Distance to the site's neighbours, density of states near the Fermi level and change in volume per atom across point defects in crystals that contain carbon

The table below lists the distance to the site's neighbours, density of states near the Fermi level and change in volume per atom of 8 point defects in crystals that contain carbon, calculated with PBEsol in VASP 6.6.1.

| crystal | crystal structure | defect | mean distance to neighbours (Å) | DOS within 0.4 eV of the Fermi level (states/eV per atom) | change in volume (%) |
|---|---|---|---|---|---|
| TiNbCN | P3m1 | 25% B | 2.233 | 0.715 | 1.581 |
| TaMoC2 | Imm2 | 12.5% W | 2.193 | 0.477 | -0.617 |
| TaNbC | P2/m | O-doped, cell of 24 atoms | 2.206 | 0.377 | -0.348 |
| Ti4WC5 | R-3m | 20% P | 2.491 | 0.364 | 9.271 |
| LuB2C2 | P4/mbm | 12.5% N | 1.524 | 0.169 | -0.689 |
| Si5Ge2SnC4 | P3m1 | Bi-doped, cell of 36 atoms | 2.489 | 0.154 | 3.830 |
| SnGeSiC | R3m | As-doped, cell of 28 atoms | 2.142 | 0.153 | -0.827 |
| SiC | Pm | O-doped, cell of 24 atoms | 2.227 | 0.107 | 4.721 |

The density of states near the Fermi level is highest for TiNbCN with 25% B, where it reaches 0.715 states/eV per atom, and lowest for O-doped SiC, where it comes to 0.107 states/eV per atom. Comparing the distance to the site's neighbours with the density of states near the Fermi level, we find no clear pattern connecting the two for these crystals. With 2.233 Å and 2.227 Å, TiNbCN with 25% B and O-doped SiC hardly differ in distance to the site's neighbours, and yet the density of states near the Fermi level of TiNbCN with 25% B, 0.715 states/eV per atom, is clearly distinct from that of O-doped SiC, 0.107 states/eV per atom.